Crystals of space group P4/mmm: formation energy, elastic constant C11 and elastic constant C33

Listed: formation energy, elastic constant C11 and elastic constant C33 of 15 crystals of space group P4/mmm, computed with PBEsol in the unnamed code.

<table>
<tr><th>crystal</th><th>formation energy (eV/atom)</th><th>C11 (GPa)</th><th>C33 (GPa)</th></tr>
<tr><td>NbWMo2</td><td>-0.0990</td><td>417.9</td><td>475.98</td></tr>
<tr><td>ScAlN2</td><td>-1.5375</td><td>487.6</td><td>404.56</td></tr>
<tr><td>Ti5Ru4W</td><td>-0.5987</td><td>403.6</td><td>403.08</td></tr>
<tr><td>TiCo6AgC2</td><td>-0.0890</td><td>459.9</td><td>402.63</td></tr>
<tr><td>YInN2</td><td>-0.7972</td><td>320.8</td><td>300.41</td></tr>
<tr><td>Ta2CoRu</td><td>-0.1939</td><td>309.8</td><td>240.49</td></tr>
<tr><td>Sr2Ti2O5</td><td>-3.0131</td><td>313.6</td><td>170.65</td></tr>
<tr><td>Ti5Cu3</td><td>-0.1027</td><td>197.9</td><td>169.68</td></tr>
<tr><td>In2CuRh</td><td>-0.1615</td><td>140.6</td><td>149.96</td></tr>
<tr><td>Ag2ClF</td><td>-0.6195</td><td>67.1</td><td>119.27</td></tr>
<tr><td>Y2ZnPt</td><td>-0.7793</td><td>139.7</td><td>117.36</td></tr>
<tr><td>Sr6GeSN2</td><td>-0.8622</td><td>102.0</td><td>106.65</td></tr>
<tr><td>Ca2AsH</td><td>-0.9227</td><td>99.8</td><td>105.09</td></tr>
<tr><td>InAuSn2</td><td>-0.0024</td><td>74.5</td><td>73.59</td></tr>
<tr><td>LaMg7</td><td>-0.0343</td><td>76.2</td><td>49.90</td></tr>
</table>

- No clear relation between the elastic constant C11 and the formation energy is seen in this table.
- For Ta2CoRu and Sr2Ti2O5, the elastic constant C11 is nearly identical (309.8 GPa, 313.6 GPa), while the formation energy is clearly different (-0.1939 eV/atom, -3.0131 eV/atom).
- The highest formation energy is found for InAuSn2 (-0.0024 eV/atom), the lowest for Sr2Ti2O5 (-3.0131 eV/atom).